This file covers 15 films that contain arsenic. Their mean nearest-neighbour distance, band gap and surface energy are results of calculations with PBEsol in VASP 6.6.1, not measured values.

| crystal | crystal structure | film | mean nearest-neighbour distance (Å) | band gap (eV) | surface energy (J/m²) |
|---|---|---|---|---|---|
| Cd2AsCl(11-20) | P3m1 | 6.7 Å | 2.552 | 0.99 | 0.2 |
| In2AgAsSe2(100) | I-4m2 | 10.7 Å | 2.591 | 0.00 | 0.4 |
| AlGaAsN(11-20) | P3m1 | 5.4 Å | 2.003 | 0.49 | 0.5 |
| Sr3As4(010) | Fdd2 | 8.9 Å | 2.753 | 0.65 | 0.6 |
| Al4Sb3As(010) | Cm | 8.6 Å | 2.557 | 0.72 | 0.6 |
| AlBAs2(11-20) | R3m | 7.4 Å | 2.148 | 0.64 | 0.7 |
| Al4GaAs2P3(11-20) | R3m | 3.9 Å | 2.328 | 1.94 | 0.7 |
| RbZrFeAs2(100) | I-4m2 | 4.2 Å | 2.633 | 0.00 | 0.8 |
| NbAs2(110) | I4/mmm | 9.6 Å | 2.629 | 0.00 | 0.9 |
| Al6SbAs3P2(010) | Cm | 12.1 Å | 2.409 | 0.65 | 0.9 |
| ErAs(110) | rock salt | 4.0 Å | 2.759 | 0.00 | 1.1 |
| PdPtAs4(100) | P-1 | 12.6 Å | 2.426 | 0.00 | 1.3 |
| IrAs2(001) | P2_1/c | 8.5 Å | 2.384 | 0.00 | 1.4 |
| MoAs(110) | I4_1md | 4.7 Å | 2.503 | 0.00 | 1.5 |
| RuAs2(010) | Pnnm | 6.2 Å | 2.379 | 0.00 | 1.5 |

No systematic connection between the mean nearest-neighbour distance and the band gap is apparent in these data.